The minimum direct gaps shown here for 8 crystals that contain tin come from LDA calculations run in PySCF 2.15.1. These calculations start from structures that were relaxed with r2SCAN beforehand. The mean atomic mass is taken from the formula rather than from the calculations.

| crystal | structure | minimum direct gap (eV) | mean atomic mass (u) |
|---|---|---|---|
| KYSn2O6 | Fm-3m | 1.2 | 46.14 |
| ZnSnN2 | Pna2_1 | 0.4 | 53.03 |
| Ge4Sn3Te6Se | Cm | 0.4 | 106.52 |
| KSnI2Br | Amm2 | 0.5 | 98.30 |
| KYSn2O6 | Amm2 | 1.9 | 46.14 |
| Li2SnN2 | P-3m1 | 2.1 | 32.12 |
| SnO2 | P6_222 | 1.8 | 50.24 |
| Ge2Sn2Te3Se | Cm | 0.4 | 105.56 |

There is a general tendency here: the mean atomic mass is mostly lower where the minimum direct gap is larger. Not every pair fits. The minimum direct gap of KSnI2Br is larger than that of ZnSnN2 (0.5 eV against 0.4 eV), and still the mean atomic mass of KSnI2Br is higher (98.30 u against 53.03 u).